### Computed minimum optical phonon frequency, mean nearest-neighbour distance and maximum zone-centre phonon frequency without LO shift: crystals with the Heusler structure

In the table, 9 crystals with the Heusler structure are given with their minimum optical phonon frequency, mean nearest-neighbour distance and maximum zone-centre phonon frequency without LO shift, which were obtained from LDA calculations in GPAW 26.7.0.

| crystal | min. optical phonon at Γ (cm⁻¹) | mean nearest-neighbour distance (Å) | max. phonon at Γ, no LO shift (cm⁻¹) |
|---|---|---|---|
| MnCrGa2 | 203 | 2.53 | 263.2 |
| LiAl2Pt | 198 | 2.60 | 432.0 |
| Ti2MnCr | 192 | 2.54 | 282.5 |
| Ni2AgSn | 154 | 2.61 | 216.0 |
| Ta2ZnMo | 119 | 2.73 | 207.1 |
| Ga2CuIr | 99 | 2.58 | 193.4 |
| HfAlPd2 | 81 | 2.73 | 243.2 |
| ScPd2Sn | 80 | 2.78 | 215.4 |
| VGaPt2 | 38 | 2.65 | 196.3 |

When the crystals are compared by minimum optical phonon frequency, those with the higher values are mostly found to have a smaller mean nearest-neighbour distance. Ni2AgSn and Ga2CuIr go against this. Although the minimum optical phonon frequency of Ni2AgSn (154 cm⁻¹) is higher than that of Ga2CuIr (99 cm⁻¹), a larger mean nearest-neighbour distance is obtained for Ni2AgSn: 2.61 Å against 2.58 Å. Of all crystals in the table, VGaPt2 has the lowest minimum optical phonon frequency (38 cm⁻¹) and MnCrGa2 the highest (203 cm⁻¹).